Computed maximum gap near the Fermi level, distance to the site's neighbours and change in volume per atom of point defects in crystals that contain hydrogen

For 11 point defects in crystals that contain hydrogen I calculated the maximum gap near the Fermi level, distance to the site's neighbours and change in volume per atom with PBEsol, running the calculations in GPAW 26.7.0. The results are in the table that follows.

```
crystal	crystal structure	defect	max. gap near the Fermi level (eV)	mean distance to neighbours (Å)	change in volume (%)
KHF2	I4/mcm	Ca-doped, cell of 32 atoms	6.690	2.40	2.4
NaGaH4	Cmcm	Li-doped, cell of 36 atoms	4.279	2.29	-3.5
NaH	rock salt	Li-doped, cell of 32 atoms	3.500	2.25	-2.5
KHS	Pmc2_1	Se-doped, cell of 24 atoms	2.915	1.49	1.4
CaH2	Pnma	Ba-doped, cell of 24 atoms	2.609	2.58	6.8
Li3AlH6	R-3	Si-doped, cell of 40 atoms	2.592	1.66	0.3
K2PtH4	I4/mmm	Ca-doped, cell of 28 atoms	2.409	2.52	-4.4
LiH	I4/mmm	Zn-doped, −1% biaxial strain in the (001) plane, cell of 54 atoms	2.233	1.87	1.1
LiHS	Pmc2_1	Br-doped, cell of 24 atoms	1.365	2.42	1.5
CaMgFeH6	F-43m	Al-doped, cell of 36 atoms	1.179	1.73	3.2
SrH2	fluorite	Ag-doped, cell of 48 atoms	1.108	2.67	-0.7
```

Of all the crystals here, Ca-doped KHF2 has the largest maximum gap near the Fermi level (6.690 eV), while Ag-doped SrH2 has the smallest (1.108 eV). Knowing the distance to the site's neighbours of a crystal in this table tells me little about its maximum gap near the Fermi level. The distance to the site's neighbours of Ca-doped KHF2 (2.40 Å) is close to that of Br-doped LiHS (2.42 Å). Their maximum gaps near the Fermi level, however, differ clearly, at 6.690 eV and 1.365 eV. If I take the 3 crystals that contain potassium, their maximum gaps near the Fermi level average 4.005 eV. For the rest of the table the average is 2.358 eV.